# Table of distance to the site's neighbours and change in volume per atom for magnesium-doped crystals that contain germanium

This table covers distance to the site's neighbours and change in volume per atom for 8 magnesium-doped crystals that contain germanium. The numbers come from calculations. They were run in VASP with PBE.

| crystal | crystal structure | defect | mean distance to neighbours (Å) | change in volume (%) |
|---|---|---|---|---|
| Ca2ZnSi2Ge | Pmm2 | Mg-doped, cell of 24 atoms | 2.511 | 2.241 |
| Si5Ge2C | I-4 | Mg-doped, cell of 32 atoms | 2.537 | 1.834 |
| Si5Ge | Imm2 | Mg-doped, cell of 30 atoms | 2.580 | 1.746 |
| Si7Ge3 | R3m | Mg-doped, cell of 30 atoms | 2.562 | 1.694 |
| Si3Ge | P3m1 | Mg-doped, cell of 36 atoms | 2.577 | 1.617 |
| Si11Ge | P3m1 | Mg-doped, cell of 48 atoms | 2.566 | 1.046 |
| Si6GeSn5 | P3m1 | Mg-doped, cell of 36 atoms | 2.640 | -0.082 |
| ZnGeO3 | R-3 | Mg-doped, cell of 40 atoms | 2.052 | -0.303 |

Mg-doped Ca2ZnSi2Ge has the largest change in volume per atom in the table, at 2.241 %. Mg-doped ZnGeO3 has the smallest, at -0.303 %. In this set, the change in volume per atom does not follow the distance to the site's neighbours in any clear way.